Formation energy and mean nearest-neighbour distance of crystals of space group P4/mmm

Here we look at 7 crystals of space group P4/mmm. Their formation energy and mean nearest-neighbour distance were calculated with PW91 in GPAW and are given in the table. The column with the mean atomic mass needs no calculation, since the formula fixes it.

| crystal | formation energy (eV/atom) | mean nearest-neighbour distance (Å) | mean atomic mass (u) |
|---|---|---|---|
| ZrTaC2 | -0.829 | 2.2841 | 74.05 |
| SrZnF4 | -2.977 | 2.3107 | 38.17 |
| BaSrF4 | -3.918 | 2.5896 | 50.16 |
| ZrTaSi2 | -0.362 | 2.6239 | 82.09 |
| ZrTaGe2 | -0.325 | 2.6704 | 104.36 |
| Lu2Ga8Cu | -0.354 | 2.7623 | 88.30 |
| Lu2Ga8Pd | -0.478 | 2.7804 | 92.19 |

Crystals with a higher mean atomic mass mostly have a larger mean nearest-neighbour distance as well. Not every pair fits. ZrTaC2 has a mean atomic mass of 74.05 u and SrZnF4 one of 38.17 u, so the mean atomic mass of ZrTaC2 is higher, but the mean nearest-neighbour distance of ZrTaC2 is smaller: 2.2841 Å, compared with 2.3107 Å for SrZnF4. The largest mean nearest-neighbour distance belongs to Lu2Ga8Pd (2.7804 Å). The smallest mean nearest-neighbour distance belongs to ZrTaC2 (2.2841 Å). The series ZrTaC2 2.2841 Å, ZrTaSi2 2.6239 Å, ZrTaGe2 2.6704 Å swaps one element for the next one down its group, and each step raises the mean nearest-neighbour distance.